## Computed volume per atom and formation energy of crystals that contain nickel

This data set lists the volume per atom and formation energy of 9 crystals that contain nickel, all calculated with PBEsol in VASP.

```
crystal       structure  volume per atom (Å³)  formation energy (eV/atom)
Sr2VNiO6         P4/mmm                  10.9                       −2.36
YNiSb      half-Heusler                  20.5                       −0.95
Mg2Ni            P6_222                  16.6                       −0.15
Ni2Cu2Ir           R-3m                  11.7                        0.04
In2Ni3Au          P-6m2                  15.1                        0.03
CoNiPtRu           Pmm2                  12.3                        0.04
CoNi2Si6         I4/mmm                  12.7                       −0.53
Sc2NiGeN4         P-6m2                  11.9                       −0.62
TiNi             P2_1/m                  13.2                       −0.41
```

In this table, the formation energy and the volume per atom show no clear relation to each other.